The entries in the table are the change in volume per atom and distance to the site's neighbours of 11 point defects in crystals that contain phosphorus, computed with PET-OMAD-S+D3(BJ) in UPET.

<table>
<tr><th>crystal</th><th>crystal structure</th><th>defect</th><th>change in volume (%)</th><th>mean distance to neighbours (Å)</th></tr>
<tr><td>AlBPN</td><td>R3m</td><td>Si-doped, cell of 28 atoms</td><td>5.237</td><td>1.9664</td></tr>
<tr><td>GaInP2</td><td>R3m</td><td>Si-doped, cell of 28 atoms</td><td>0.537</td><td>2.2256</td></tr>
<tr><td>MgGeP2</td><td>I-42d</td><td>Al-doped, cell of 32 atoms</td><td>0.218</td><td>2.3312</td></tr>
<tr><td>Al4InAs2P3</td><td>Imm2</td><td>Zn-doped, cell of 30 atoms</td><td>-0.207</td><td>2.3531</td></tr>
<tr><td>Al7GaAs4P4</td><td>Pmm2</td><td>12.5% Ge</td><td>0.481</td><td>2.3981</td></tr>
<tr><td>Ga2InP3</td><td>I-4m2</td><td>6.67% Si</td><td>0.512</td><td>2.4277</td></tr>
<tr><td>Ga3As2P</td><td>P3m1</td><td>S-doped, cell of 24 atoms</td><td>0.429</td><td>2.4497</td></tr>
<tr><td>TaNb2P3</td><td>C2</td><td>12.5% Mo</td><td>-0.805</td><td>2.4617</td></tr>
<tr><td>TaNbP2</td><td>Cm</td><td>16.7% Ti</td><td>-0.316</td><td>2.4644</td></tr>
<tr><td>InB2P3</td><td>R3</td><td>12.5% Sn</td><td>5.847</td><td>2.5290</td></tr>
<tr><td>Al2AsP</td><td>Cm</td><td>16.7% Cd</td><td>2.785</td><td>2.5449</td></tr>
</table>

The distance to the site's neighbours ranges from 1.9664 Å for Si-doped AlBPN to 2.5449 Å for Al2AsP with 16.7% Cd. No clear trend links the distance to the site's neighbours to the change in volume per atom among the entries listed. With 2.5290 Å and 2.5449 Å, InB2P3 with 12.5% Sn and Al2AsP with 16.7% Cd are close in distance to the site's neighbours, yet their change in volume per atom is 5.847 % and 2.785 % respectively.